We calculated electron affinity, band gap and ionisation energy for 13 films that contain indium with r2SCAN, using VASP. The table gives the results. All structures had been relaxed with PBE before these calculations.

```
crystal            crystal structure    film  electron affinity (eV)  band gap (eV)  ionisation energy (eV)
Al2InP3(100)                  Cmc2_1  17.9 Å                     3.9            2.0                     5.9
AlIn2As2P(010)                    Cm   4.2 Å                     3.5            2.1                     5.6
AlInAsP(11-20)                   R3m   8.2 Å                     3.9            1.6                     5.6
AlGa2In3N6(10-10)               P31m  10.1 Å                     4.4            1.1                     5.6
Ga2In3P5(100)                  I-4m2   4.1 Å                     3.9            1.7                     5.5
In5AsP4(100)                   I-4m2   8.5 Å                     4.0            1.4                     5.4
AlIn4As4P(11-20)                 R3m   6.4 Å                     4.5            0.8                     5.3
AlIn2As3(100)                  I-4m2   8.5 Å                     3.9            1.3                     5.3
Al4InSb5(11-20)                  R3m   6.7 Å                     4.8            0.3                     5.1
In5Sb4As(100)                  I-4m2   4.7 Å                     4.0            1.0                     5.0
GaIn3Sb4(010)                     Cm  11.6 Å                     4.0            0.7                     4.7
InSb(110)                zinc blende  14.1 Å                     4.1            0.7                     4.7
Sc3In2N5(110)                 I4/mmm   9.2 Å                     3.3            1.0                     4.3
```

Where the band gap is larger, the electron affinity is mostly smaller. The trend does not hold for Al2InP3(100) and Sc3In2N5(110). With 2.0 eV against 1.0 eV, the band gap of Al2InP3(100) is larger, while its electron affinity, 3.9 eV against 3.3 eV, is larger. Of the crystals listed, Al4InSb5(11-20) has the largest electron affinity (4.8 eV) and Sc3In2N5(110) the smallest electron affinity (3.3 eV).